Scope: 7 crystals with the rutile structure. Quantities: maximum atomic spin moments. Method: HSE06, run in the unnamed code. Structural relaxation was done separately, with PBEsol, prior to these calculations. The mean atomic mass is not a calculated result. It follows from the chemical formula.

| crystal | mean atomic mass (u) | max. spin moment of an atom (μB) |
|---|---|---|
| VO2 | 27.65 | 0.8 |
| MnO2 | 28.98 | 2.5 |
| MnF2 | 30.98 | 4.2 |
| FeF2 | 31.28 | 3.4 |
| NiF2 | 32.23 | 1.8 |
| CoF2 | 32.31 | 2.6 |
| MoO2 | 42.65 | 1.2 |

Of all entries, MnF2 has the largest maximum atomic spin moment (4.2 μB). The smallest belongs to VO2 (0.8 μB). In this table, the maximum atomic spin moment and the mean atomic mass show no clear relation. For the 3 crystals that contain oxygen, the mean maximum atomic spin moment is 1.5 μB, compared with 3.0 μB for the others.